The minimum optical phonon frequency and elastic constant C12 of crystals of space group P4/mbm from calculation

The 11 crystals of space group P4/mbm in the table were treated with PET-OMAD-S in UPET, and their minimum optical phonon frequency and elastic constant C12 are given as calculated.

```
crystal   min. optical phonon at Γ (cm⁻¹)  C12 (GPa)
Na2HCl                             −85.70        4.0
Li2Ga5                              44.27       39.6
Li2Ge5                              27.80       61.8
Zr2TaGe2                            90.11       99.2
Ta3B2                              142.84      124.7
CrWO6                             −461.65      130.0
ReWO6                               37.07      132.2
Ta3Ga2                              77.15      133.8
LaB2C2                             105.43      162.9
YB2C2                              151.05      196.9
ScB2C2                             167.55      264.1
```

- ScB2C2 has the highest elastic constant C12 in the table, at 264.1 GPa, and Na2HCl the lowest, at 4.0 GPa.
- Crystals with a higher elastic constant C12 tend to have a higher minimum optical phonon frequency as well.
- The trend does not hold for CrWO6 relative to Li2Ga5. The elastic constant C12 is higher for CrWO6 (130.0 GPa) than for Li2Ga5 (39.6 GPa), while the minimum optical phonon frequency is lower for CrWO6 (−461.65 cm⁻¹) than for Li2Ga5 (44.27 cm⁻¹).
- With an elastic constant C12 of 130.0 GPa, CrWO6 nearly matches ReWO6 at 132.2 GPa, yet the minimum optical phonon frequency differs markedly, −461.65 cm⁻¹ against 37.07 cm⁻¹.
- Splitting the table into the 3 crystals that contain carbon and the rest gives a mean elastic constant C12 of 208.0 GPa for the first group and 90.7 GPa for the second.

A negative number among the tabulated phonon frequencies stands for an imaginary mode. Such a mode signals that this form of the structure is not stable.